Here you'll find 16 crystals that contain chromium. For each, the formation energy and mean nearest-neighbour distance were calculated with PBEsol in VASP 6.6.1.

| crystal | formation energy (eV/atom) | mean nearest-neighbour distance (Å) |
|---|---|---|
| TaCrSe4 (Cmmm) | −0.477 | 2.4688 |
| CrFe2 (Fmmm) | 0.033 | 2.4053 |
| Cr2GaAs (P2_1) | −0.049 | 2.3788 |
| CrMoSi2 (P2_1) | −0.362 | 2.3622 |
| Cr6SiSnB (P-6) | −0.057 | 2.2748 |
| ZrCrCN (R3m) | −0.780 | 2.1361 |
| Cr2Mo2CN3 (P-6m2) | −0.548 | 2.0712 |
| VCrWN3 (P3m1) | −0.823 | 2.0683 |
| KEuHfCrO6 (F-43m) | −2.707 | 2.0646 |
| CrMo2CN2 (Imm2) | −0.268 | 2.0620 |
| Y3CrO6 (P-62m) | −2.966 | 2.0372 |
| CaY2CrO6 (R-3) | −2.979 | 2.0135 |
| CaLu2CrO6 (R-3) | −2.928 | 2.0090 |
| CrPbO4 (Cmmm) | −1.339 | 1.9475 |
| CrTeO6 (P4/mbm) | −1.060 | 1.8405 |
| Cr3MoO12 (I4mm) | −1.620 | 1.6877 |

In most cases, the crystals with a higher formation energy also show a larger mean nearest-neighbour distance. CrMo2CN2 and ZrCrCN go against the trend. With −0.268 eV/atom against −0.780 eV/atom, CrMo2CN2 has the higher formation energy, yet its mean nearest-neighbour distance of 2.0620 Å is smaller than the 2.1361 Å of ZrCrCN. A further case is CrTeO6 compared with Y3CrO6. With −1.060 eV/atom against −2.966 eV/atom, the formation energy of CrTeO6 is higher, yet its mean nearest-neighbour distance is smaller: 1.8405 Å for CrTeO6 and 2.0372 Å for Y3CrO6. For the 7 crystals that contain oxygen, the mean formation energy comes to −2.228 eV/atom. The remaining crystals average −0.370 eV/atom.